For 13 crystals with the fluorite structure, the table gives the lattice parameter a and formation energy as MACE-MPA-0 calculations in MACE 0.3.16 yield them.

```json
[
  {"crystal": "CO2", "a (Å)": 4.4575, "formation energy (eV/atom)": 1.5298},
  {"crystal": "SiO2", "a (Å)": 4.5703, "formation energy (eV/atom)": -1.8228},
  {"crystal": "TiO2", "a (Å)": 4.8311, "formation energy (eV/atom)": -2.9335},
  {"crystal": "RuO2", "a (Å)": 4.8812, "formation energy (eV/atom)": -0.8524},
  {"crystal": "LuH2", "a (Å)": 5.0091, "formation energy (eV/atom)": -0.7566},
  {"crystal": "HfO2", "a (Å)": 5.0728, "formation energy (eV/atom)": -3.6607},
  {"crystal": "ZrO2", "a (Å)": 5.1581, "formation energy (eV/atom)": -3.4540},
  {"crystal": "LaH2", "a (Å)": 5.6185, "formation energy (eV/atom)": -0.7147},
  {"crystal": "CoGe2", "a (Å)": 5.6546, "formation energy (eV/atom)": -0.1592},
  {"crystal": "CoMo2", "a (Å)": 5.7043, "formation energy (eV/atom)": 0.6350},
  {"crystal": "TaSi2", "a (Å)": 6.0700, "formation energy (eV/atom)": 0.4881},
  {"crystal": "SiGe2", "a (Å)": 6.1669, "formation energy (eV/atom)": 0.3749},
  {"crystal": "ZrSe2", "a (Å)": 6.5881, "formation energy (eV/atom)": -1.0490}
]
```

ZrSe2 has the largest lattice parameter a in the table, 6.5881 Å, and CO2 the smallest, 4.4575 Å. Across the table, the lattice parameter a and the formation energy appear unrelated.